# Calculated minimum direct gaps of crystals of two elements

The table lists the minimum direct gaps of 13 crystals of two elements, calculated with HSE03 in VASP. All structures were first relaxed using PBE+D3(BJ). The mean atomic mass is fixed by the formula and is not an output of the calculations.

| crystal | minimum direct gap (eV) | mean atomic mass (u) |
|---|---|---|
| Bi2S3 (R-3m) | 0.9 | 102.83 |
| InSe (P-6m2) | 0.9 | 96.90 |
| SnSe2 (CdI2 type) | 1.4 | 92.22 |
| MoSe2 (P6_3/mmc) | 1.8 | 84.63 |
| HfCl4 (P2/c) | 5.0 | 64.06 |
| As2O3 (Pccn) | 3.8 | 39.57 |
| ZrS2 (CdI2 type) | 2.1 | 51.78 |
| ZrCl4 (P2/c) | 4.6 | 46.60 |
| Bi2Se3 (R-3m) | 0.5 | 130.97 |
| SiSe2 (Ibam) | 2.5 | 62.01 |
| Bi2Te3 (R-3m) | 0.5 | 160.15 |
| Bi2S3 (C2/m) | 1.6 | 102.83 |
| Y2Se3 (R-3m) | 2.7 | 82.95 |

Crystals that contain bismuth (4 of them) have an average minimum direct gap of 0.9 eV, and the others one of 2.8 eV. On the whole, the minimum direct gap is smaller where the mean atomic mass is higher. HfCl4 and As2O3 go against this: HfCl4 has the higher mean atomic mass (64.06 u against 39.57 u), yet its minimum direct gap is larger (5.0 eV against 3.8 eV).